Density of states near the Fermi level and mean nearest-neighbour distance of crystals that contain cobalt

For 11 crystals that contain cobalt, the table gives density of states near the Fermi level and mean nearest-neighbour distance as calculated with optB88-vdW in CP2K.

```
crystal,structure,DOS within 0.2 eV of the Fermi level (states/eV per atom),mean nearest-neighbour distance (Å)
CoPdO2,R-3m,0.19,1.9398
Co2Pt2Si3Ge,Pm,0.24,2.3479
Co2NiSi6,P-3m1,0.25,2.3104
CoPd3Si2Ge2,Pm,0.32,2.4285
CoSi2,fluorite,0.35,2.3272
AlCo,CsCl type,0.41,2.4567
Al2CoRu,Heusler,0.53,2.5427
CoIrRuW,Pmmm,0.54,2.6586
AlGaCo2,P4/mmm,0.54,2.4804
LaCo2Si2,I4/mmm,0.77,2.4660
TaCo3Ru3W,P4mm,0.88,2.6018
```

In most cases, the crystals with the higher density of states near the Fermi level also have the larger mean nearest-neighbour distance. Exceptions exist. For LaCo2Si2, the density of states near the Fermi level is 0.77 states/eV per atom and the mean nearest-neighbour distance 2.4660 Å, for Al2CoRu they are 0.53 states/eV per atom and 2.5427 Å, so the density of states near the Fermi level of LaCo2Si2 is higher while its mean nearest-neighbour distance is smaller. The 3 crystals that contain ruthenium have a mean density of states near the Fermi level of 0.65 states/eV per atom, the others one of 0.38 states/eV per atom.